Density, mean nearest-neighbour distance and formation energy in crystals of space group I-4m2 that contain arsenic

This table covers 13 crystals of space group I-4m2 that contain arsenic. Its columns give the density, mean nearest-neighbour distance and formation energy. The numbers come from SevenNet-l3i5 calculations run in SevenNet 0.13.0. The average atomic mass is given for reference. It follows from the formula of each crystal.

```
crystal     density (g/cm³)  mean nearest-neighbour distance (Å)  mean atomic mass (u)  formation energy (eV/atom)
In3SbAs2              5.348                               2.7254                102.68                      -0.186
AlGa4As4N             4.946                               2.3556                 61.96                      -0.237
Ga3SbAs2              5.191                               2.5318                 80.13                      -0.259
Al2GaSbAs2            4.199                               2.5414                 65.88                      -0.319
CaCoAgAs2             6.194                               2.6737                 71.34                      -0.334
Al3SbAs2              3.754                               2.5418                 58.76                      -0.364
Ti4AsC                4.864                               2.1992                 46.40                      -0.386
Ga3AsP2               4.417                               2.4001                 57.67                      -0.393
BaCuIrAs2             8.386                               2.6631                108.59                      -0.573
BaMnCoAs2             6.459                               2.5789                 80.21                      -0.623
SrCoNiAs2             6.465                               2.5394                 71.02                      -0.641
BaCoNiAs2             6.611                               2.5721                 80.96                      -0.646
Sc2AsPO8              3.918                               1.7266                 26.98                      -2.557
```

A pattern appears when we sort by density. As the density becomes higher, the mean atomic mass mostly becomes higher. Some crystals may break the pattern. Take SrCoNiAs2 and In3SbAs2 as a counterexample. Their density values are 6.465 g/cm³ and 5.348 g/cm³. Their mean atomic mass values are 71.02 u and 102.68 u. So SrCoNiAs2 has the higher density, but its mean atomic mass is lower. Why is In3SbAs2 less dense than SrCoNiAs2? Its atoms are heavier, so that is not the answer. The answer is space. Each atom of In3SbAs2 has 31.9 Å³, while each atom of SrCoNiAs2 has 18.2 Å³. Density is mean atomic mass over volume per atom, and here the volume wins.